The distance to the site's neighbours and maximum gap near the Fermi level of 13 point defects in crystals that contain sulfur fill the table below. None of these numbers is measured. Tblite computes them all with GFN1-xTB.

```
crystal,crystal structure,defect,mean distance to neighbours (Å),max. gap near the Fermi level (eV)
WMoSe3S,Cm,"Sb-doped, cell of 24 atoms",2.7927,0.7
MoSeS,–,"Cl-doped, sheet, cell of 36 atoms",2.7496,1.4
MoS2,R3m,12.5% As,2.6239,0.2
WS2,–,"Cl-doped, sheet, cell of 36 atoms",2.6024,1.8
WMoSe2S2,Pm,"As-doped, cell of 24 atoms",2.5829,0.8
W3MoSe4S4,P3m1,"As-doped, cell of 36 atoms",2.5452,0.3
Nb2W2MoS10,–,"Se-doped, sheet, cell of 30 atoms",2.5369,1.2
W2SeS3,P3m1,"As-doped, cell of 24 atoms",2.5361,0.7
TiS2,I4_1/amd,"Zr-doped, cell of 24 atoms",2.4802,0.3
WMo2Se3S3,Cm,16.7% P,2.4735,0.8
W3SeS5,Cm,"Nb-doped, cell of 27 atoms",2.4439,1.3
WSeS,P-3m1,12.5% P,2.4395,1.0
WMoS4,P-6m2,"Cr-doped, cell of 24 atoms",2.3378,0.4
```

The maximum gap near the Fermi level and the distance to the site's neighbours show no clear relation in this table. No crystal here has a distance to the site's neighbours above that of Sb-doped WMoSe3S, 2.7927 Å, and none falls below that of Cr-doped WMoS4, 2.3378 Å.